Table of elastic constant C33, formation energy and shear modulus for crystals that contain arsenic

Listed below are the elastic constant C33, formation energy and shear modulus of 6 crystals that contain arsenic. All values were obtained from LAK calculations in VASP.

| crystal | C33 (GPa) | formation energy (eV/atom) | shear modulus (GPa) |
|---|---|---|---|
| Al3Sb2As (P3m1) | 122.22 | -0.31 | 37 |
| AlInAs2 (P-4m2) | 96.71 | -0.50 | 38 |
| Al2InAsP2 (P3m1) | 161.30 | -0.57 | 46 |
| Mg3As2 (P-3m1) | 105.73 | -0.62 | 23 |
| Al3As2P (I-4m2) | 126.04 | -0.64 | 51 |
| K2Ca2BiAs (P4mm) | 39.80 | -0.82 | 12 |

With 161.30 GPa, the elastic constant C33 of Al2InAsP2 is the highest in the set. With 39.80 GPa, that of K2Ca2BiAs is the lowest. For most pairs of crystals in the table, the one with the higher elastic constant C33 also has the higher shear modulus. Compared with AlInAs2, Al3Sb2As has a higher elastic constant C33 (122.22 GPa against 96.71 GPa) and nevertheless a lower shear modulus (37 GPa against 38 GPa).